### Computed values: electron affinity and minimum direct gap of films that contain sulfur

Here are 10 films that contain sulfur. For each one the table gives the electron affinity and minimum direct gap. These are calculated values, from RPBE runs in GPAW. The calculations used structures already relaxed with a different method, PBEsol.

```
crystal,crystal structure,film,electron affinity (eV),minimum direct gap (eV)
In2SeS(100),Pmn2_1,4.0 Å,4.02,1.487
CuAgAs2S2(100),Pmn2_1,5.7 Å,3.70,1.125
ZnHgS2(11-20),P3m1,7.9 Å,4.13,1.699
Zn4CdSe4S(100),Imm2,4.0 Å,2.98,2.702
CdZnS2(11-20),P3m1,7.9 Å,3.76,2.340
Sn2SeS(100),Pmn2_1,6.2 Å,4.11,0.824
BaCSNCl(010),P2_1/m,9.1 Å,1.56,4.157
Na2S(001),Pnma,12.5 Å,1.83,1.973
Zn6TeSe3S2(100),C2,17.9 Å,3.64,1.764
Hg2SeS(11-20),P3m1,4.3 Å,3.64,1.689
```

On the whole, a crystal with a larger electron affinity has a smaller minimum direct gap. This is a tendency, not a law. ZnHgS2(11-20) is an exception. Its electron affinity is larger than that of CuAgAs2S2(100) (4.13 eV against 3.70 eV). Yet its minimum direct gap is larger: 1.699 eV against 1.125 eV. The minimum direct gap ranges from 0.824 eV for Sn2SeS(100) to 4.157 eV for BaCSNCl(010).